# Table of distance to the site's neighbours and change in volume per atom for point defects in crystals that contain tellurium

Below are PET-OMat-S values of distance to the site's neighbours and change in volume per atom for 11 point defects in crystals that contain tellurium, all calculated with UPET 0.3.1.

```
crystal,crystal structure,defect,mean distance to neighbours (Å),change in volume (%)
Cd3Hg2Te5,I-4m2,10% As,2.63,-2.25
Cd8Te3Se4S,P3m1,12.5% Au,2.68,-1.85
Zn3CdTe2S2,Cmm2,12.5% As,2.45,-1.26
TaTeF2,P4/mmm,"As-doped, cell of 32 atoms",2.47,-1.04
Cd4Te3Se,Amm2,12.5% Ga,2.76,-0.74
MgZnTe2,Cm,12.5% Ag,2.80,-0.35
Mg3Cd3Te5Se,P3m1,"Al-doped, cell of 36 atoms",2.69,-0.06
CrTe,NiAs type,8.33% Br,2.92,0.75
GaIn3Te3Se,Cm,8.33% I,2.91,1.36
ZnTe,P6_422,"Cd-doped, cell of 24 atoms",2.85,1.69
Cd2TeSe,R3m,"Br-doped, cell of 28 atoms",3.04,2.07
```

A larger change in volume per atom mostly goes with a larger distance to the site's neighbours, though not in every case. The trend does not hold for Zn3CdTe2S2 with 12.5% As and Cd3Hg2Te5 with 10% As, among others: Zn3CdTe2S2 with 12.5% As has the larger change in volume per atom of the two (-1.26 % against -2.25 %) but a smaller distance to the site's neighbours (2.45 Å against 2.63 Å). The largest change in volume per atom in the table belongs to Br-doped Cd2TeSe (2.07 %), the smallest change in volume per atom to Cd3Hg2Te5 with 10% As (-2.25 %).